I used VASP 6.6.1 with r2SCAN to calculate the formation energy, mean nearest-neighbour distance and density of 15 crystals of three elements. The table collects the results.

| crystal | structure | formation energy (eV/atom) | mean nearest-neighbour distance (Å) | density (g/cm³) |
|---|---|---|---|---|
| CdHgAs4 | F222 | -0.057 | 2.536 | 6.590 |
| Nb3Al2W3 | R32 | -0.148 | 2.607 | 11.245 |
| In6Sb5As | P3m1 | -0.255 | 2.788 | 5.566 |
| Ta3WSe8 | Cmmm | -0.565 | 2.520 | 8.206 |
| Ti2SiGe | Pmn2_1 | -0.704 | 2.518 | 5.311 |
| HfTa3C2 | C2/m | -0.722 | 2.205 | 14.389 |
| ZrTaC2 | C2/m | -0.922 | 2.248 | 10.227 |
| ZrMoN2 | P4/mmm | -1.078 | 2.227 | 8.051 |
| MgSnO2 | P4_2mc | -1.934 | 2.040 | 4.125 |
| Zr3TiN4 | I4/mmm | -1.941 | 2.245 | 6.797 |
| Mg2Sb2O7 | C2/m | -2.039 | 1.914 | 4.482 |
| MgZnO2 | C2/m | -2.303 | 2.107 | 5.311 |
| Si3GeO8 | Fmm2 | -2.691 | 1.613 | 2.152 |
| TiNb3O8 | Pmmm | -2.933 | 2.001 | 5.474 |
| NaAlF4 | Cmcm | -3.643 | 1.878 | 2.969 |

In this table the highest density belongs to HfTa3C2, with 14.389 g/cm³, and the lowest density to Si3GeO8, with 2.152 g/cm³. In most pairs of crystals, the one with the larger mean nearest-neighbour distance also has the higher density. One deviation concerns In6Sb5As and HfTa3C2: with 2.788 Å against 2.205 Å, In6Sb5As has the larger mean nearest-neighbour distance, yet its density, 5.566 g/cm³, is lower than the 14.389 g/cm³ of HfTa3C2. I would point to HfTa3C2 and ZrMoN2, whose mean nearest-neighbour distance is 2.205 Å and 2.227 Å, nearly the same, while the density is 14.389 g/cm³ for HfTa3C2 and 8.051 g/cm³ for ZrMoN2.